Crystals that contain aluminium: computed formation energy, minimum direct gap and volume per atom

r2SCAN calculations with the unnamed plane-wave code were performed for 15 crystals that contain aluminium, and the resulting formation energy, minimum direct gap and volume per atom are given in the table.

| crystal | structure | formation energy (eV/atom) | minimum direct gap (eV) | volume per atom (Å³) |
|---|---|---|---|---|
| LuAl2BiO6 | P4/mmm | −2.789 | 3.679 | 10.2 |
| HfTiAlCuO6 | R3 | −2.883 | 1.205 | 10.3 |
| SrZrAl2O6 | I-42m | −3.301 | 3.275 | 10.1 |
| AlIn5Sb6 | P3m1 | −0.237 | 0.268 | 34.2 |
| YAl4N5 | C2/m | −1.373 | 2.720 | 9.9 |
| Al4GaB7N12 | P3m1 | −0.996 | 3.444 | 7.8 |
| Ga3AlN4 | P3m1 | −0.894 | 2.801 | 11.1 |
| AlGa4As2P3 | R3m | −0.531 | 1.607 | 21.3 |
| Sr2NbAlO6 | Fm-3m | −3.298 | 3.496 | 11.8 |
| LaAl2BiO6 | P-3m1 | −2.682 | 3.000 | 13.2 |
| SrHfAl2O6 | I-42m | −3.290 | 3.729 | 10.1 |
| Al2TeSe4 | I4/m | −0.726 | 2.086 | 26.9 |
| Al4Sb3As | Amm2 | −0.330 | 0.877 | 27.7 |
| TaAlO4 | I4_1/amd | −3.108 | 4.423 | 10.6 |
| SrHfAl2O6 | Imm2 | −3.334 | 4.614 | 10.3 |

With 4.614 eV, the minimum direct gap of SrHfAl2O6 (Imm2) is the largest in the set. The smallest minimum direct gap, 0.268 eV, is calculated for AlIn5Sb6. Crystals with a larger minimum direct gap tend to show a lower formation energy. An exception is provided by Al4GaB7N12 and HfTiAlCuO6: Al4GaB7N12 has the larger minimum direct gap (3.444 eV against 1.205 eV), yet its formation energy is higher (−0.996 eV/atom against −2.883 eV/atom). Although the minimum direct gaps of Al4GaB7N12 and Sr2NbAlO6 are almost equal, at 3.444 eV and 3.496 eV, their formation energies differ markedly, at −0.996 eV/atom and −3.298 eV/atom.